**Crystals that contain hafnium: band gap and mean nearest-neighbour distance**

The band gap and mean nearest-neighbour distance listed here for 13 crystals that contain hafnium are calculated values (r2SCAN+D3(BJ), the unnamed code). The mean atomic mass follows directly from each formula and is not an output of the calculations.

| crystal | structure | band gap (eV) | mean nearest-neighbour distance (Å) | mean atomic mass (u) |
|---|---|---|---|---|
| BaSrHf2O6 | Pmc2_1 | 4.3 | 2.19 | 67.79 |
| HfTi2CN2 | I4/mmm | 0.0 | 2.11 | 52.37 |
| ZrHfSe6 | P-1 | 0.6 | 2.53 | 92.94 |
| HfO2 | CdI2 type | 5.0 | 2.10 | 70.16 |
| ZrHf2TiO8 | I-4 | 3.9 | 1.97 | 52.01 |
| HfS2 | CdI2 type | 1.3 | 2.54 | 80.87 |
| Hf2TeSe2S | P3m1 | 0.0 | 2.66 | 112.43 |
| HfS3 | P2_1/m | 1.4 | 2.33 | 68.67 |
| HfO2 | I4_1/amd | 5.0 | 2.06 | 70.16 |
| HfVSi4 | Amm2 | 0.0 | 2.49 | 56.96 |
| HfO2 | P2_1/c | 4.6 | 2.07 | 70.16 |
| HfCd | P4/nmm | 0.0 | 3.03 | 145.45 |
| HfRh3 | Cu3Au type | 0.0 | 2.76 | 121.81 |

Crystals that contain oxygen (5 in the table) average 4.6 eV in band gap, while the others average 0.4 eV. On the whole, the mean nearest-neighbour distance is smaller for crystals whose band gap is larger.

The tendency fails for HfS2 compared with HfTi2CN2. Its band gap is larger (1.3 eV against 0.0 eV), but its mean nearest-neighbour distance is larger (2.54 Å against 2.11 Å). Compared with ZrHf2TiO8, HfO2 (CdI2 type) too combines a larger band gap (5.0 eV against 3.9 eV) with a larger mean nearest-neighbour distance (2.10 Å against 1.97 Å).